### Crystals of space group Pm: calculated estimated Vickers hardness and transverse speed of sound

Below we give the estimated Vickers hardness and transverse speed of sound for 18 crystals of space group Pm, as calculated with PET-OMAD-S in UPET.

| crystal | estimated Vickers hardness (GPa) | transverse speed of sound (km/s) |
|---|---|---|
| Al2In2Sb3As | 3.34 | 2.100 |
| Al2Ga5In3Sb10 | 3.63 | 2.117 |
| GaIn3SbAs2P | 3.80 | 2.158 |
| In4As3P | 3.87 | 2.179 |
| Al2Ga2Sb3As | 4.43 | 2.464 |
| Si5Sn3 | 4.75 | 2.755 |
| Al3InAs4 | 4.88 | 2.752 |
| Al8Sb3As2P3 | 5.09 | 3.080 |
| Al3GaSbAs2P | 5.12 | 2.914 |
| Al4AsP3 | 5.28 | 3.637 |
| SiGe10Sn | 5.36 | 2.624 |
| Al3InP4 | 5.68 | 3.498 |
| Si7Ge | 7.25 | 4.179 |
| Ga7BP8 | 8.01 | 3.588 |
| SiGeSnN4 | 8.26 | 3.300 |
| Si7C | 8.95 | 4.846 |
| AlIn3N4 | 9.49 | 3.162 |
| GaAl3N4 | 16.56 | 5.229 |

A higher transverse speed of sound mostly goes with a higher estimated Vickers hardness in this set. Al4AsP3 and AlIn3N4 illustrate a departure: the transverse speed of sound is 3.637 km/s for Al4AsP3 and 3.162 km/s for AlIn3N4, but the estimated Vickers hardness of Al4AsP3 (5.28 GPa) is lower than that of AlIn3N4 (9.49 GPa).

Such calculations cannot tell whether each crystal is accessible in practice. Some of the structures exist only on paper.